The table holds elastic constant C33, density, c-axis Drude plasma energy and c-axis product of resistivity and mean free path for 11 crystals that contain palladium. The values come from r2SCAN calculations run in the unnamed plane-wave code.

| crystal | structure | C33 (GPa) | density (g/cm³) | c-axis Drude plasma energy (eV) | c-axis product of resistivity and mean free path (×10⁻¹⁶ Ω m²) |
|---|---|---|---|---|---|
| CaPd5 | P6/mmm | 242 | 8.85 | 5.7 | 6.596 |
| AuPdSnSb | P3m1 | 173 | 10.37 | 5.5 | 16.015 |
| Pd3Mo | I4/mmm | 322 | 11.66 | 2.9 | 21.505 |
| NiPdSn2 | P-3m1 | 190 | 9.02 | 4.8 | 17.832 |
| PdPtSn2 | P-3m1 | 227 | 11.06 | 5.3 | 18.377 |
| SrPdGe3 | I4mm | 124 | 6.62 | 4.1 | 21.059 |
| Pd2SiGe | P4/mmm | 116 | 8.57 | 6.8 | 8.630 |
| AgPdSnSb | P3m1 | 131 | 8.55 | 5.1 | 16.799 |
| HfPdRuSi2 | I-4m2 | 353 | 9.61 | 6.1 | 9.036 |
| CuPdSn2 | P-3m1 | 164 | 8.75 | 6.3 | 12.917 |
| InAuPdSn | P3m1 | 156 | 10.51 | 5.9 | 12.236 |

Density and elastic constant C33 tend to rise together in this table. Compare InAuPdSn with CaPd5: density 10.51 g/cm³ against 8.85 g/cm³, elastic constant C33 156 GPa against 242 GPa. The density of InAuPdSn is higher, yet its elastic constant C33 is lower. Of all entries, HfPdRuSi2 has the highest elastic constant C33, at 353 GPa, and Pd2SiGe the lowest, at 116 GPa.